Listed: 7 crystals of space group I4/mmm, with their effective hole mass and density from vdW-DF-cx calculations in SIESTA 5.4.2.

| crystal | hole mass (mₑ) | density (g/cm³) |
|---|---|---|
| BaO2 | 2.974 | 5.68 |
| Mg3Cd2O5 | 0.705 | 5.50 |
| Sr2TiO4 | 1.447 | 5.02 |
| Li4AgI5 | 0.426 | 4.82 |
| SrO2 | 2.451 | 4.73 |
| Cu2CN2 | 0.806 | 4.57 |
| Ca2SiO4 | 1.150 | 3.81 |

There is no clear relation between the density and the effective hole mass of these crystals. The density is highest for BaO2 (5.68 g/cm³) and lowest for Ca2SiO4 (3.81 g/cm³).